The table below gives Debye temperature and elastic constant C13 for 19 crystals that contain zinc, all calculated with SevenNet-l3i5 using SevenNet.

| crystal | structure | elastic Debye temperature (K) | C13 (GPa) |
|---|---|---|---|
| ZnGaInTe4 | I-4 | 172.4 | 20.3 |
| MgZnCd2Te4 | P3m1 | 162.9 | 23.6 |
| ZnTe | wurtzite | 199.0 | 25.1 |
| ZnCuTe2 | P3m1 | 141.3 | 32.6 |
| Zn2Hg3Se2S3 | R3m | 180.1 | 36.6 |
| Mg3Zn2Se2S3 | R3m | 278.7 | 36.9 |
| Zn3CdSe3S | R3m | 226.6 | 38.8 |
| Zn3CdSe2S2 | P3m1 | 241.4 | 39.1 |
| Zn5Hg2TeS6 | R3m | 216.5 | 40.5 |
| Zn3Te2S | I-4m2 | 232.4 | 44.1 |
| ZnCd2Se2S | I-4m2 | 204.4 | 44.4 |
| ZnIn2GeO6 | R-3 | 436.2 | 59.4 |
| MgZnGeSnO6 | R3 | 476.8 | 61.6 |
| Ca3ZnO4 | P4/mmm | 580.4 | 66.1 |
| MgZnO2 | R3m | 465.9 | 74.8 |
| MgZn2CdO4 | P3m1 | 365.8 | 84.7 |
| Zn3Al2O6 | R3m | 501.1 | 104.6 |
| Zn4SiGeO8 | I-4 | 430.5 | 107.3 |
| Zn2Fe3Co3C2 | P4mm | 395.9 | 139.5 |

The highest elastic constant C13 in the table belongs to Zn2Fe3Co3C2 (139.5 GPa), the lowest to ZnGaInTe4 (20.3 GPa). On the whole, elastic constant C13 rises with Debye temperature in this table, with some exceptions. Mg3Zn2Se2S3 does not fit the trend. Compared with ZnCd2Se2S, its Debye temperature is higher (278.7 K against 204.4 K), while its elastic constant C13 is lower (36.9 GPa against 44.4 GPa). A further case is Ca3ZnO4 compared with Zn2Fe3Co3C2. Its Debye temperature is higher (580.4 K versus 395.9 K), and still the elastic constant C13 comes out lower for Ca3ZnO4, at 66.1 GPa against 139.5 GPa for Zn2Fe3Co3C2. ZnIn2GeO6 and Zn4SiGeO8 have nearly the same Debye temperature (436.2 K and 430.5 K), but clearly different elastic constants C13 (59.4 GPa and 107.3 GPa). Mean elastic constant C13: 31.0 GPa for the 6 crystals that contain tellurium, 68.8 GPa for all others.